Calculated formation energy and mean nearest-neighbour distance of crystals that contain vanadium

The values in the table were not taken from experiment but calculated with BLYP in SIESTA: they gave the formation energy and mean nearest-neighbour distance of 10 crystals that contain vanadium. The mean atomic mass needed no calculation of the kind described above, since it followed from the formula alone.

| crystal | structure | formation energy (eV/atom) | mean nearest-neighbour distance (Å) | mean atomic mass (u) |
|---|---|---|---|---|
| V3CrO6 | R3 | -2.390 | 1.9982 | 30.1 |
| ZrV2H4 | I4_1/a | -0.344 | 1.8557 | 28.2 |
| HfVO4 | Cmmm | -3.042 | 1.9918 | 48.9 |
| V2CdO6 | C2/m | -2.331 | 1.7995 | 34.5 |
| V3Ga | Pm-3n | -0.103 | 2.4944 | 55.6 |
| Ta4NbVN6 | P3 | -1.300 | 2.1008 | 79.3 |
| HfV2H4 | I4_1/a | -0.312 | 1.8541 | 40.6 |
| Ta2Nb3VN6 | P3 | -1.280 | 2.0969 | 64.6 |
| ZrHfV4H8 | I-4 | -0.328 | 1.8550 | 34.4 |
| Ta5VN6 | P-6 | -1.305 | 2.0979 | 86.6 |

The formation energy was highest for V3Ga and lowest for HfVO4, with values of -0.103 eV/atom and -3.042 eV/atom. Knowing the mean nearest-neighbour distance of a crystal in this set did not tell us much about its formation energy. We split the table into the 3 crystals that contain oxygen and the others. The mean formation energy was -2.588 eV/atom for the first group and -0.710 eV/atom for the second.